## Distance to the site's neighbours and change in volume per atom, computed for point defects in crystals that contain tin

Values of distance to the site's neighbours and change in volume per atom for 12 point defects in crystals that contain tin are given below. They were computed with UPET 0.3.1 using PET-OMat-S.

<table>
<tr><th>crystal</th><th>crystal structure</th><th>defect</th><th>mean distance to neighbours (Å)</th><th>change in volume (%)</th></tr>
<tr><td>SiGe2Sn</td><td>P3m1</td><td>Mn-doped, cell of 32 atoms</td><td>2.453</td><td>-0.044</td></tr>
<tr><td>ZnAg2SnS4</td><td>I-42m</td><td>Pb-doped, cell of 32 atoms</td><td>2.583</td><td>0.837</td></tr>
<tr><td>In3Au4Sn3</td><td>P3m1</td><td>8.33% Pt</td><td>2.824</td><td>-1.152</td></tr>
<tr><td>CdSnAs2</td><td>I-42d</td><td>25% Al</td><td>2.539</td><td>-1.456</td></tr>
<tr><td>Ge2SnO6</td><td>C2/c</td><td>Bi-doped, cell of 36 atoms</td><td>2.290</td><td>2.195</td></tr>
<tr><td>Si3GeSnC3</td><td>Cm</td><td>8.33% P</td><td>1.866</td><td>0.004</td></tr>
<tr><td>Ba3Hf2SnO9</td><td>P4/mmm</td><td>11.1% N</td><td>2.147</td><td>1.308</td></tr>
<tr><td>ZnCdSn2O6</td><td>R3</td><td>Bi-doped, cell of 40 atoms</td><td>2.259</td><td>1.365</td></tr>
<tr><td>Mg4GeSn</td><td>P4/mmm</td><td>Sb-doped, cell of 24 atoms</td><td>2.991</td><td>2.521</td></tr>
<tr><td>GeSnTeSe</td><td>Pmm2</td><td>12.5% Cu, −0.75% biaxial strain in the (001) plane</td><td>2.670</td><td>-0.375</td></tr>
<tr><td>SnO2</td><td>I4_1/amd</td><td>P-doped, cell of 30 atoms</td><td>2.460</td><td>4.294</td></tr>
<tr><td>SnSe</td><td>rock salt</td><td>Al-doped, cell of 32 atoms</td><td>2.889</td><td>0.835</td></tr>
</table>

The largest change in volume per atom in the table is that of P-doped SnO2 (4.294 %), the smallest that of CdSnAs2 with 25% Al (-1.456 %). Across the listed crystals, distance to the site's neighbours and change in volume per atom vary without a clear connection. With distance to the site's neighbours values of 2.453 Å and 2.460 Å, Mn-doped SiGe2Sn and P-doped SnO2 are close in distance to the site's neighbours. Their change in volume per atom differs clearly: -0.044 % against 4.294 %. Mean change in volume per atom: 2.290 % for the 4 crystals that contain oxygen, 0.146 % for the rest.